Maximum atomic spin moment and maximum gap near the Fermi level of point defects in crystals that contain hafnium from calculation

Using r2SCAN in VASP, we calculated the maximum atomic spin moment and maximum gap near the Fermi level of 17 point defects in crystals that contain hafnium, which the table below summarizes.

```
crystal      crystal structure                                     defect  max. spin moment of an atom (μB)  max. gap near the Fermi level (eV)
Hf2NiPtGe2               P-4m2        Pt-on-Hf antisite, cell of 24 atoms                              0.00                                0.46
ZrHf3O8                  P-4m2                                   8.33% Ta                              0.72                                3.93
Hf3N4                    I-43d                 Ir-doped, cell of 28 atoms                              0.48                                0.54
HfSiC2                     R3m               Hf vacancy, cell of 27 atoms                              0.40                                0.42
ThHf2O6                  P-31m                                    16.7% N                              0.55                                2.83
Hf3Ti3N4O6                Amm2                  P-doped, cell of 48 atoms                              0.37                                0.72
HfSiO4                I4_1/amd                 Cu-doped, cell of 48 atoms                              0.99                                4.76
ZrHfSe4                      –        Zr vacancy, sheet, cell of 23 atoms                              0.28                                0.94
La4Zr3HfO14               R-3m                  H-doped, cell of 44 atoms                              0.17                                3.24
HfGeO4                    Cmmm               Ge vacancy, cell of 23 atoms                              0.94                                2.84
HfVO4                     P2_1  O vacancy (site 4 of 4), cell of 23 atoms                              1.76                                1.28
ZrHfTi2O8                   Pm                  P-doped, cell of 24 atoms                              0.36                                1.29
Zr3HfO8                  P-42m                                    16.7% Y                              0.07                                4.63
HfPbO3                     R3c                 Al-doped, cell of 30 atoms                              0.24                                2.06
Zr2HfTiO8                 Cmmm                  P-doped, cell of 24 atoms                              0.34                                0.87
ZrHfO4                      Pc                                    6.25% N                              0.51                                2.87
Ba2HfO4                 I4/mmm                 Lu-doped, cell of 35 atoms                              0.23                                3.73
```

In this table, the maximum atomic spin moment and the maximum gap near the Fermi level vary largely independently of each other. The largest maximum gap near the Fermi level in the set belongs to Cu-doped HfSiO4, at 4.76 eV, while the Hf vacancy in HfSiC2 has the smallest maximum gap near the Fermi level, at 0.42 eV. Crystals that contain oxygen, 13 in number, have a mean maximum gap near the Fermi level of 2.70 eV, whereas the others have one of 0.59 eV.